### Calculated substitution energy, distance to the site's neighbours and change in volume per atom of point defects in crystals that contain selenium

The following table holds the substitution energy, distance to the site's neighbours and change in volume per atom of 9 point defects in crystals that contain selenium. The values come from calculations in UPET 0.3.1 with PET-OMat-S+D3(BJ).

| crystal | crystal structure | defect | substitution energy (eV) | mean distance to neighbours (Å) | change in volume (%) |
|---|---|---|---|---|---|
| ZrSnSe2S2 | Pm | P-doped, cell of 24 atoms | 1.79 | 2.626 | -1.524 |
| GaSe | R3m | As-doped, −1% biaxial strain in the (0001) plane, cell of 28 atoms | 1.31 | 2.419 | -0.851 |
| Hf2Se3S | P3m1 | P-doped, cell of 24 atoms | 2.40 | 2.539 | -0.524 |
| InSe | P6_3/mmc | Lu-doped, cell of 32 atoms | -1.39 | 2.753 | 0.186 |
| ZrSe2 | CdI2 type | Lu-doped, cell of 27 atoms | -0.19 | 2.757 | 1.003 |
| Mo4TeSe3S4 | P3m1 | In-doped, cell of 36 atoms | 3.53 | 2.782 | 1.455 |
| MgZn2SeS2 | P3m1 | I-doped, +1.5% biaxial strain in the (0001) plane, cell of 24 atoms | 1.09 | 2.769 | 1.765 |
| Hf2TiSe3S3 | P3m1 | I-doped, cell of 36 atoms | -0.27 | 2.847 | 1.781 |
| MoSeS | P3m1 | In-doped, cell of 36 atoms | 4.17 | 2.686 | 1.782 |

Crystals with a larger distance to the site's neighbours tend to have a larger change in volume per atom. The tendency does not hold for In-doped Mo4TeSe3S4 compared with In-doped MoSeS. Although the distance to the site's neighbours of In-doped Mo4TeSe3S4 is larger, at 2.782 Å against 2.686 Å, its change in volume per atom of 1.455 % is smaller than the 1.782 % of In-doped MoSeS. Defect energies are given for neutral defects, with atoms exchanged with the pure elements.